### Crystals that contain arsenic: minimum direct gap and Poisson's ratio

We calculated minimum direct gap and Poisson's ratio for 17 crystals that contain arsenic with PBEsol, using VASP 6.6.1, and put the results in the table below.

```
crystal	minimum direct gap (eV)	Poisson's ratio
FeAsI (Pmn2_1)	0.599	0.2159
GaIn2AsP2 (P3m1)	0.355	0.2835
AlGaSbAs (R3m)	0.384	0.2642
GaAsS4 (I-4)	1.957	0.2237
Al3SbAs2 (Imm2)	0.975	0.2705
InAsO4 (I4_1/a)	1.387	0.3534
Al3SbAsP (Cm)	0.773	0.2732
Al4AsP3 (I-42m)	1.398	0.2745
BiAsO4 (I4_1/a)	2.963	0.3501
Al3Ga2As3P2 (Imm2)	1.284	0.2616
Cs3As2Cl9 (P-3m1)	2.406	0.2513
AsNO (I2_12_12_1)	2.853	0.2343
GaAl3As4 (P-4m2)	1.342	0.2632
Al4GaAs5 (I-4)	1.571	0.2616
Al3B2As3P2 (Imm2)	0.319	0.2561
ZnSiAs2 (I-42d)	1.031	0.2539
FePdAs2Se2 (P2_1)	0.528	0.2399
```

As far as this table goes, minimum direct gap and Poisson's ratio look unrelated. The range of Poisson's ratio runs from 0.2159 for FeAsI up to 0.3534 for InAsO4. Of the crystals listed, 3 contain oxygen. Their Poisson's ratio averages 0.3126, against 0.2566 for the remaining ones. InAsO4 and Al4AsP3 show that matching minimum direct gap doesn't mean matching Poisson's ratio: 1.387 eV and 1.398 eV for minimum direct gap, but 0.3534 and 0.2745 for Poisson's ratio.